Table of band gaps for crystals that contain cadmium

Below are the band gaps of 9 crystals that contain cadmium. They were calculated with r2SCAN. The program was the unnamed code. The crystal structures had been relaxed beforehand with a different method, PBE. The column for mean atomic mass needs no calculation. It is taken from the chemical formula.

| crystal | structure | mean atomic mass (u) | band gap (eV) |
|---|---|---|---|
| Mg2Cd4PdPt | Pmm2 | 100 | 0.000 |
| CdRuBiP | R3m | 113 | 0.000 |
| Cd2Bi | P6_3/mmc | 145 | 0.000 |
| Hf4CdPt | C2/m | 170 | 0.000 |
| BaCaCd4Sb4 | P2/m | 111 | 0.265 |
| CdSiO3 | Cm | 38 | 0.275 |
| ZnCd2HgSe4 | Pc | 101 | 0.570 |
| ZnCdSe2 | Pmn2_1 | 84 | 1.216 |
| CdCuF4 | I4/mcm | 42 | 2.085 |

In most cases, the crystal with the higher mean atomic mass has the smaller band gap. BaCaCd4Sb4 and Mg2Cd4PdPt go against this tendency. The mean atomic mass of BaCaCd4Sb4 is higher, at 111 u against 100 u. Yet its band gap is larger, at 0.265 eV against 0.000 eV. ZnCdSe2 and CdSiO3 form another exception. ZnCdSe2 has the higher mean atomic mass, at 84 u against 38 u. Yet its band gap is larger, at 1.216 eV against 0.275 eV.